Crystals of space group P-4m2: calculated minimum optical phonon frequency, longitudinal speed of sound, transverse speed of sound and elastic constant C44

For 8 crystals of space group P-4m2, the minimum optical phonon frequency, longitudinal speed of sound, transverse speed of sound and elastic constant C44 listed in the table are results of calculations carried out with MACE 0.3.16 at the MACE-MPA-0 level.

| crystal | min. optical phonon at Γ (cm⁻¹) | longitudinal speed of sound (km/s) | transverse speed of sound (km/s) | C44 (GPa) |
|---|---|---|---|---|
| Pt2NCl | 65 | 3.2 | 1.2 | 16 |
| AlIn2TlSb4 | 31 | 3.4 | 1.7 | 22 |
| Mg4Te3Se | 44 | 4.0 | 1.9 | 18 |
| Zn3CdO4 | 66 | 5.2 | 2.4 | 46 |
| TiTa3Co8 | 53 | 5.3 | 2.5 | 84 |
| Nb2Co3Pt3 | 96 | 5.4 | 2.9 | 134 |
| FeCo2Ni4Pd | 129 | 5.9 | 3.2 | 126 |
| AlBP2 | 162 | 7.2 | 4.0 | 56 |

The data suggest that the longitudinal speed of sound is generally higher in crystals whose minimum optical phonon frequency is higher. One departure from the trend concerns Pt2NCl and Mg4Te3Se. Although the minimum optical phonon frequency of Pt2NCl is higher, at 65 cm⁻¹ compared with 44 cm⁻¹, its longitudinal speed of sound is lower, 3.2 km/s against 4.0 km/s. Pt2NCl and Zn3CdO4 have nearly the same minimum optical phonon frequency, 65 cm⁻¹ and 66 cm⁻¹, but clearly different longitudinal speeds of sound, 3.2 km/s and 5.2 km/s. AlIn2TlSb4 has the lowest minimum optical phonon frequency in the table, 31 cm⁻¹, whereas that of AlBP2, 162 cm⁻¹, is the highest.